The table below lists the transverse speed of sound, mean nearest-neighbour distance, minimum optical phonon frequency and Poisson's ratio of 9 crystals of four elements, calculated with CHGNet 0.3.0 in the chgnet package.

```
crystal              transverse speed of sound (km/s)  mean nearest-neighbour distance (Å)  min. optical phonon at Γ (cm⁻¹)  Poisson's ratio
Sr3Zr2HfO9 (P4/mmm)                              3.43                                 2.26                            20.40           0.3123
Ba2NbFeO6 (Amm2)                                 3.00                                 2.16                            73.20           0.2976
LaLu2FeO6 (Amm2)                                 2.40                                 2.14                            65.11           0.3623
Sr2MnPbO6 (P-3m1)                                1.49                                 2.11                           -94.42           0.3858
VPbNO2 (P4/mmm)                                  2.90                                 2.10                          -391.61           0.3102
Sr2TiMnO6 (P4/mmm)                               3.75                                 2.10                           -58.44           0.2708
ZrHfMo2O8 (C222)                                 2.21                                 2.05                            69.82           0.3923
ZnFeNiO4 (Imma)                                  2.55                                 1.97                           114.14           0.3383
ZrHfGe2O8 (C222)                                 2.65                                 1.95                            70.12           0.3855
```

Sr2MnPbO6 and Sr2TiMnO6 mark the lower and upper limits of the transverse speed of sound, with 1.49 km/s and 3.75 km/s respectively. Sorting the table by transverse speed of sound shows the Poisson's ratio mostly decreasing as the transverse speed of sound increases. Sr3Zr2HfO9 goes against the trend when set beside Ba2NbFeO6. Its transverse speed of sound is higher, 3.43 km/s against 3.00 km/s, while its Poisson's ratio is higher, 0.3123 against 0.2976. The phonon frequencies below include negative numbers. These are the usual way of writing imaginary frequencies, and their presence means that this form of the structure is not stable.